# Results on volume per atom and density for crystals that contain oxygen

Calculations with VASP at the r2SCAN level have now been completed for 9 crystals that contain oxygen, and the table gives their volume per atom and density. The mean atomic mass is not a calculated result but follows from the formula.

| crystal | mean atomic mass (u) | volume per atom (Å³) | density (g/cm³) |
|---|---|---|---|
| Ba2PdWO6 (Fm-3m) | 66.09 | 14.084 | 7.792 |
| BaSnSO2 (P4/mmm) | 64.02 | 18.000 | 5.906 |
| MgW2O6 (P-31m) | 54.22 | 11.148 | 8.076 |
| BaSb2O6 (P-31m) | 52.98 | 15.816 | 5.563 |
| BaSr3Ni4O8 (Imm2) | 47.68 | 14.378 | 5.507 |
| BaSrCo2O6 (P-6m2) | 43.88 | 12.448 | 5.854 |
| As2O3 (Fdd2) | 39.57 | 17.896 | 3.671 |
| Y2SiGeO7 (Cm) | 35.50 | 13.579 | 4.342 |
| GaFeO3 (R3c) | 34.71 | 9.975 | 5.779 |

For density, the range runs from 3.671 g/cm³ for As2O3 up to 8.076 g/cm³ for MgW2O6. Looking across the table, density and mean atomic mass tend to rise together, although the trend is not strict.

For BaSrCo2O6 and BaSb2O6, things go the other way: BaSrCo2O6 leads in density with 5.854 g/cm³ against 5.563 g/cm³, but its mean atomic mass is lower, at 43.88 u compared with 52.98 u. Since density is mean atomic mass divided by volume per atom, the larger volume per atom of BaSb2O6 (15.816 Å³ against 12.448 Å³ for BaSrCo2O6) makes it the less dense of the two, despite its heavier atoms.

These calculations leave open whether all the crystals can be made, and some are known only on paper.